Minimum direct gaps of crystals that contain hafnium

For this exercise I calculated the minimum direct gaps of 10 crystals that contain hafnium with PBE, running CP2K, and collected the results in the table below. The crystal structures come from an earlier relaxation with PBEsol. The mean atomic mass column is taken from the formula, not from the calculations.

```
crystal     structure  mean atomic mass (u)  minimum direct gap (eV)
Hf3N4           I-43d                  84.5                      2.0
CaHf2PbO6         R3m                  70.0                      4.0
BaSrHf2O6      P4/mmm                  67.8                      4.1
HfTiSnPbO6      F-43m                  64.8                      2.1
SrCaHf2O6        Amm2                  58.1                      4.4
Sr3HfSn2O9     P4/mmm                  54.9                      2.3
HfGeO4          P-6m2                  52.5                      4.3
HfSiO4         I4_1md                  45.1                      3.4
Na2HfMoO6          R3                  41.6                      1.9
ZrHfSi2O8        Pmm2                  37.8                      3.1
```

In this table, minimum direct gap and mean atomic mass are not related in any clear way. Of all entries, SrCaHf2O6 has the largest minimum direct gap, at 4.4 eV, and Na2HfMoO6 the smallest, at 1.9 eV.